**Computed distance to the site's neighbours and change in volume per atom of silicon-doped crystals that contain phosphorus**

Below are distance to the site's neighbours and change in volume per atom for 15 silicon-doped crystals that contain phosphorus. Every value comes from PBEsol calculations done in VASP.

| crystal | crystal structure | defect | mean distance to neighbours (Å) | change in volume (%) |
|---|---|---|---|---|
| AlInSbP | Pmm2 | Si-doped, cell of 32 atoms | 2.5061 | 0.427 |
| In5AsP4 | R3m | Si-doped, cell of 40 atoms | 2.5528 | 0.328 |
| Ga2In4Sb3P3 | Pmm2 | Si-doped, cell of 24 atoms | 2.5575 | −2.576 |
| Al3AsP2 | P3m1 | Si-doped, cell of 24 atoms | 2.4347 | 0.057 |
| AlIn2AsP2 | P3m1 | Si-doped, cell of 24 atoms | 2.5427 | −0.524 |
| Ga3InB2P6 | P3m1 | Si-doped, cell of 36 atoms | 2.2354 | −0.397 |
| CdP2 | I4_122 | Si-doped, cell of 24 atoms | 2.2706 | 0.571 |
| GaInAsP | R3m | Si-doped, cell of 28 atoms | 2.3639 | 0.077 |
| GaP | wurtzite | Si-doped, cell of 36 atoms | 2.2810 | −0.427 |
| AlTlAsP | Pmm2 | Si-doped, cell of 32 atoms | 2.5040 | 0.535 |
| GaInSbP | P3m1 | Si-doped, cell of 32 atoms | 2.4938 | −0.036 |
| B3AsP2 | Pmm2 | Si-doped, cell of 24 atoms | 2.2160 | 3.900 |
| Al3Ga2InP6 | Pm | Si-doped, cell of 24 atoms | 2.2911 | −0.883 |
| Al2GaAsP2 | Imm2 | Si-doped, cell of 30 atoms | 2.3284 | −1.063 |
| As3P | R-3m | Si-doped, cell of 32 atoms | 2.4631 | −1.032 |

Range of change in volume per atom: from −2.576 % for Si-doped Ga2In4Sb3P3 up to 3.900 % for Si-doped B3AsP2. Across these crystals, distance to the site's neighbours and change in volume per atom do not follow each other in any evident way. With almost equal distance to the site's neighbours, 2.5528 Å for Si-doped In5AsP4 and 2.5575 Å for Si-doped Ga2In4Sb3P3, the two still end up far apart in change in volume per atom, at 0.328 % and −2.576 %.